For 15 crystals of two elements, we calculated the densities of states near the Fermi level with optB88-vdW, using CP2K 2026.2. The results are collected in the table below. Relaxation of the crystal structures had been carried out earlier, with PBE. Only the mean atomic mass is not a computed quantity here, as it is determined by the formula.

```
crystal,structure,mean atomic mass (u),DOS within 0.2 eV of the Fermi level (states/eV per atom)
Pt3Ir,P4/mmm,194.4,1.68
IrSn,NiAs type,155.5,0.40
AlPb2,I4/mmm,147.1,0.59
PtSb2,P-3m1,146.2,0.60
PtGe,Pnma,133.9,0.26
GaAu,Pnma,133.3,0.27
TaGe2,P6_222,108.7,0.37
AlSn2,I4/mmm,88.1,0.58
Ti5Te4,I4/m,83.3,0.78
TaSi2,I4/mmm,79.0,0.28
Ge3C,P6_3mc,57.5,0.17
VNi3,I4/mmm,56.8,0.71
V3Ge,Pm-3n,56.4,1.51
VSi2,I4/mmm,35.7,0.42
YB6,Pm-3m,22.0,0.12
```

The density of states near the Fermi level ranges from 0.12 states/eV per atom for YB6 to 1.68 states/eV per atom for Pt3Ir. The mean atomic mass does not follow the density of states near the Fermi level in any evident way here.